## Calculated maximum shift of a host atom and maximum gap near the Fermi level of point defects in crystals that contain tin

We calculated the maximum shift of a host atom and maximum gap near the Fermi level of 11 point defects in crystals that contain tin. The method was PBEsol, and the program was GPAW. The results are in the table.

| crystal | crystal structure | defect | max. shift of a host atom (Å) | max. gap near the Fermi level (eV) |
|---|---|---|---|---|
| SiGe4Sn | C2 | Li interstitial, cell of 25 atoms | 0.2 | 0.215 |
| CsRbSnI6 | F-43m | Cs-on-Rb antisite, cell of 36 atoms | 0.0 | 1.884 |
| Si4SnC5 | I-4 | Sn-on-C antisite (next to 4 Si), cell of 40 atoms | 0.4 | 0.665 |
| Ge4SnTe5 | Cm | Sn-on-Ge antisite (site 2 of 4), cell of 30 atoms | 0.1 | 0.248 |
| Sn3Se2S4 | – | Se-on-Sn antisite (next to 5 S and 1 Se), sheet, cell of 27 atoms | 0.0 | 1.064 |
| SnSiO4 | Cmmm | O vacancy (4-fold site), cell of 23 atoms | 0.8 | 2.265 |
| Si2SnC3 | P3m1 | C-on-Si antisite (site 2 of 2), cell of 54 atoms | 0.2 | 0.607 |
| Si3SnO8 | Cmmm | O vacancy (next to 3 Si), cell of 23 atoms | 0.1 | 2.223 |
| Si4Ge3Sn | Pmm2 | Ge-on-Sn antisite, cell of 32 atoms | 0.1 | 0.380 |
| Si2Ge3SnN8 | C2 | Ge-on-Si antisite, cell of 28 atoms | 0.1 | 1.796 |
| Cs2SnI5Br | I4mm | Sn interstitial, cell of 37 atoms | 0.8 | 0.655 |

The O vacancy in SnSiO4 had the largest maximum gap near the Fermi level in the table, 2.265 eV. The Li interstitial in SiGe4Sn had the smallest, 0.215 eV. Maximum shift of a host atom and maximum gap near the Fermi level showed no clear relation in this table.